**Elastic constant C13, elastic constant C11 and minimum optical phonon frequency for a set of crystals that contain niobium**

Each row is one of 14 crystals that contain niobium. The columns give the elastic constant C13, elastic constant C11 and minimum optical phonon frequency. These are calculated values, obtained with PBE in VASP.

| crystal | structure | C13 (GPa) | C11 (GPa) | min. optical phonon at Γ (cm⁻¹) |
|---|---|---|---|---|
| TaNbSe8 | P422 | 11.18 | 107.7 | 88 |
| Mg4NbAlO8 | I-4 | 83.16 | 116.4 | 114 |
| Li2NbVO6 | R-3 | 86.67 | 278.0 | -345 |
| Ba2NbAlO6 | P4/mmm | 99.56 | 286.8 | -91 |
| NbAl2Ni | I-4m2 | 106.86 | 181.2 | 129 |
| NbNiSi | P4_2/mmc | 119.15 | 228.0 | 63 |
| NbSiC2 | P3m1 | 124.83 | 339.1 | 84 |
| TiNb2N3 | I4/mmm | 128.47 | 498.4 | 118 |
| NbCu | P4/mmm | 128.50 | 234.1 | 172 |
| NbAlCo2 | P4/mmm | 144.89 | 305.4 | 162 |
| Zr2TaNbN4 | P-6m2 | 148.82 | 516.9 | 91 |
| NbW2 | I4/mmm | 168.35 | 438.4 | 154 |
| NbMoN2 | P6_3/mmc | 181.01 | 576.6 | 135 |
| TaNbN | P4/nmm | 184.91 | 426.9 | 96 |

Crystals with a higher elastic constant C13 mostly have a higher elastic constant C11 as well. There are exceptions. The trend does not hold for TaNbN and Zr2TaNbN4. Elastic constant C13: 184.91 GPa for TaNbN, 148.82 GPa for Zr2TaNbN4. Elastic constant C11: 426.9 GPa for TaNbN, 516.9 GPa for Zr2TaNbN4. So TaNbN has the higher elastic constant C13, but its elastic constant C11 is lower.

Mean elastic constant C11: 504.7 GPa for the 4 crystals that contain nitrogen, 251.5 GPa for the others. NbMoN2 has the highest elastic constant C11 in the table, 576.6 GPa. TaNbSe8 has the lowest elastic constant C11, 107.7 GPa. A similar elastic constant C13 does not mean a similar elastic constant C11. TiNb2N3 and NbCu have 128.47 GPa and 128.50 GPa, but 498.4 GPa and 234.1 GPa.

Read negative phonon frequencies as imaginary ones. They mean that the structure is not stable in the form listed.